The data cover 10 crystals that contain calcium. For each one the table gives the density and electronic permittivity. We calculated them with PBE, using VASP 6.6.1.

```
crystal                     density (g/cm³)  electronic relative permittivity
CaClF (P6_3/mmc)                       2.79                               2.9
Cs2Ca2Br5Cl (I4/mmm)                   3.46                               2.9
CsCaBr3 (cubic perovskite)             3.57                               3.0
BaCaO2 (P4/mmm)                        4.65                               4.1
Ba3CaNb2O9 (P-3m1)                     5.75                               4.7
CaTi2PbO6 (Amm2)                       5.50                               5.5
CaTi2PbO6 (P4mm)                       5.44                               5.5
CaZr2PbO6 (P4/mmm)                     6.05                               5.7
SrCaTi2O6 (I-42m)                      4.48                               6.3
CaRh2O4 (spinel)                       5.75                               7.2
```

CaZr2PbO6 has the highest density in the table, 6.05 g/cm³. CaClF has the lowest density, 2.79 g/cm³. Sorting by electronic permittivity roughly sorts by density too. Crystals with a higher electronic permittivity mostly have a higher density. One exception is SrCaTi2O6. It has a higher electronic permittivity than Ba3CaNb2O9 (6.3 against 4.7), but its density is lower (4.48 g/cm³ against 5.75 g/cm³). 7 crystals in the table contain oxygen. Their mean density is 5.37 g/cm³, against 3.27 g/cm³ for the rest.